For 11 crystals of space group Cmc2_1, the table lists band gaps as calculated at the PBE level in GPAW. I took the structures from an earlier relaxation at the rev-vdW-DF2 level. The mean atomic mass column comes from the formula alone, not from the calculations.

| crystal | mean atomic mass (u) | band gap (eV) |
|---|---|---|
| SnO | 67 | 1.29 |
| Sn2SbS2I3 | 100 | 0.69 |
| ZrGeTe4 | 112 | 0.19 |
| GePbO2 | 78 | 1.53 |
| Sn2SbS2Br3 | 83 | 0.83 |
| MgGeO2 | 32 | 1.82 |
| HfGeTe4 | 127 | 0.22 |
| ZnGeO2 | 43 | 1.32 |
| Sn2SbS2Cl3 | 66 | 0.83 |
| GeSnO2 | 56 | 1.47 |
| GeSnTe4 | 117 | 0.00 |

Where the mean atomic mass is higher, the band gap tends to be smaller. The tendency does not hold for GePbO2 and ZnGeO2. Although GePbO2 has the higher mean atomic mass, 78 u compared with 43 u, its band gap of 1.53 eV is larger than the 1.32 eV of ZnGeO2. Mean band gap: 0.14 eV for the 3 crystals that contain tellurium, 1.22 eV for the rest. The band gap is largest for MgGeO2 and smallest for GeSnTe4.